For 9 crystals that contain boron, the band gap and effective hole mass given below were obtained from LDA calculations performed in CP2K. Before these calculations, all structures were relaxed with PBEsol. The mean atomic mass requires no calculation, since it is fixed by the chemical formula.

```
crystal        structure  band gap (eV)  mean atomic mass (u)  hole mass (mₑ)
BN           zinc blende            4.4                 12.41             0.5
ScInB2O6             R-3            4.0                 27.74             1.5
AlGa2BN4            P3m1            3.0                 29.16             0.6
Y2Al3BN6              Cm            2.1                 29.47             1.4
AlIn2B3N6           P31m            2.1                 31.09             0.7
ScIn2B3N6           P31m            1.7                 32.59             1.5
ScGa4BN6            P3m1            2.3                 34.89             0.7
Y2GaBN4             P3m1            0.7                 39.30             1.3
Al2B2Sb2AsP          R3m            0.7                 53.12             0.3
```

The effective hole mass shows no systematic dependence on the mean atomic mass among these crystals.

LDA usually underestimates band gaps relative to measurement.